All 17 silver-doped crystals in the table were run through UPET with PET-OMat-S to obtain their substitution energy and distance to the site's neighbours.

```
crystal    crystal structure                                                               defect  substitution energy (eV)  mean distance to neighbours (Å)
LiMg7                  P-6m2                                           Ag-doped, cell of 32 atoms                     −0.31                             3.12
TiAu                  P4/nmm                                           Ag-doped, cell of 32 atoms                      0.75                             3.01
Ru2B3               P6_3/mmc                                           Ag-doped, cell of 40 atoms                      4.03                             2.29
NiSi2               fluorite                                           Ag-doped, cell of 24 atoms                      0.68                             2.50
FePt3                 P4/mmm                                           Ag-doped, cell of 32 atoms                      0.72                             2.79
Fe2CoNi2              I4/mmm                                           Ag-doped, cell of 25 atoms                      1.07                             2.60
In7Pt3                 Im-3m                                           Ag-doped, cell of 40 atoms                      0.60                             2.89
ScAuSi                 P-6m2                                           Ag-doped, cell of 24 atoms                      0.93                             2.54
MgW                     Cmmm    Ag-doped, −1% biaxial strain in the (010) plane, cell of 36 atoms                      0.04                             2.97
CoNi2S4             I4_1/amd                                           Ag-doped, cell of 28 atoms                      1.14                             2.41
Ta3Au                  Pm-3n                                           Ag-doped, cell of 32 atoms                      1.20                             2.93
MgCdSn2O6                 R3                                           Ag-doped, cell of 40 atoms                      6.17                             2.34
CoSi2               fluorite                                           Ag-doped, cell of 24 atoms                      2.72                             2.52
InTl                    R-3m                                           Ag-doped, cell of 32 atoms                      0.22                             3.33
PaIr3                 P4/mmm  Ag-doped, +2.4% biaxial strain in the (001) plane, cell of 32 atoms                      1.46                             2.93
CoNiSi4                 R-3m                                           Ag-doped, cell of 24 atoms                      3.44                             2.50
SrCu2O3                 Cmmm                                           Ag-doped, cell of 36 atoms                      1.21                             2.12
```

Looking down the substitution energy column, the values run from −0.31 eV for Ag-doped LiMg7 to 6.17 eV for Ag-doped MgCdSn2O6. Set side by side, distance to the site's neighbours and substitution energy mostly run against each other, a larger distance to the site's neighbours going with a lower substitution energy. Compared with Ag-doped NiSi2, Ag-doped PaIr3 has a larger distance to the site's neighbours, 2.93 Å against 2.50 Å, and nevertheless a higher substitution energy, 1.46 eV against 0.68 eV. These are neutral defects, with energies given for exchange of atoms with the pure elements.